Maximum gap near the Fermi level and distance to the site's neighbours in point defects in crystals that contain zirconium

The values in the following table are the maximum gap near the Fermi level and distance to the site's neighbours of 9 point defects in crystals that contain zirconium. I obtained them from PBEsol calculations carried out in the unnamed code.

\begin{tabular}{lrrrr}
\hline
crystal & crystal structure & defect & max. gap near the Fermi level (eV) & mean distance to neighbours (Å) \\
\hline
Zr2HfSe6 & – & S-doped, sheet, cell of 36 atoms & 0.4 & 2.53 \\
ZrPtSnSe6 & – & Bi-doped, sheet, cell of 36 atoms & 0.7 & 2.89 \\
Zr3GeO8 & Cmmm & N-doped, cell of 24 atoms & 1.2 & 2.11 \\
BaZrO3 & P6\_3/mmc & N-doped, cell of 30 atoms & 1.8 & 2.22 \\
Ba2ZrTiO6 & Fm-3m & Nb-doped, cell of 40 atoms & 2.4 & 1.99 \\
Ba2ZrO4 & I4/mmm & Ta-doped, cell of 35 atoms & 2.8 & 2.01 \\
ZrO2 & P4\_2/nmc & Zn-doped, cell of 24 atoms & 3.8 & 1.98 \\
ZrHf3O8 & Pmm2 & In-doped, cell of 24 atoms & 4.0 & 2.10 \\
ZrHfO4 & I-4m2 & Sc-doped, cell of 30 atoms & 4.0 & 2.10 \\
\hline
\end{tabular}

Compare N-doped Zr3GeO8 and In-doped ZrHf3O8: similar distance to the site's neighbours, 2.11 Å and 2.10 Å, but distinctly different maximum gap near the Fermi level, 1.2 eV and 4.0 eV. I see a general tendency for the maximum gap near the Fermi level to be smaller in crystals whose distance to the site's neighbours is larger. Compare In-doped ZrHf3O8 and Nb-doped Ba2ZrTiO6. Although the distance to the site's neighbours of In-doped ZrHf3O8 (2.10 Å) is larger than that of Nb-doped Ba2ZrTiO6 (1.99 Å), the maximum gap near the Fermi level of In-doped ZrHf3O8 (4.0 eV) is larger than that of Nb-doped Ba2ZrTiO6 (2.4 eV).